For this exercise we take 9 crystals of space group I-4m2 that contain nitrogen and tabulate their lattice parameter c and basal-plane lattice thermal conductivity at 300 K, values that were calculated with PBEsol using VASP.

```json
[
  {"crystal": "Al2BN3", "c (Å)": 12.7041, "basal-plane lattice thermal conductivity at 300 K (W/(m K))": 67},
  {"crystal": "Ga2InN3", "c (Å)": 14.0759, "basal-plane lattice thermal conductivity at 300 K (W/(m K))": 97},
  {"crystal": "AlGa2N3", "c (Å)": 13.3366, "basal-plane lattice thermal conductivity at 300 K (W/(m K))": 130},
  {"crystal": "AlIn2N3", "c (Å)": 14.3955, "basal-plane lattice thermal conductivity at 300 K (W/(m K))": 81},
  {"crystal": "AlB2N3", "c (Å)": 11.9138, "basal-plane lattice thermal conductivity at 300 K (W/(m K))": 225},
  {"crystal": "Al3As2N", "c (Å)": 15.1708, "basal-plane lattice thermal conductivity at 300 K (W/(m K))": 19},
  {"crystal": "Al2GaP2N", "c (Å)": 14.7261, "basal-plane lattice thermal conductivity at 300 K (W/(m K))": 30},
  {"crystal": "Al2InP2N", "c (Å)": 15.0783, "basal-plane lattice thermal conductivity at 300 K (W/(m K))": 17},
  {"crystal": "Sc2InN3", "c (Å)": 14.4871, "basal-plane lattice thermal conductivity at 300 K (W/(m K))": 52}
]
```

As a rule, though not without exceptions, a larger lattice parameter c goes together with a lower basal-plane lattice thermal conductivity at 300 K in this table. One exception is Ga2InN3 compared with Al2BN3. Its lattice parameter c of 14.0759 Å exceeds the 12.7041 Å of Al2BN3, while its basal-plane lattice thermal conductivity at 300 K of 97 W/(m K) is higher than the 67 W/(m K) of Al2BN3. The basal-plane lattice thermal conductivity at 300 K is highest for AlB2N3, at 225 W/(m K), and lowest for Al2InP2N, at 17 W/(m K).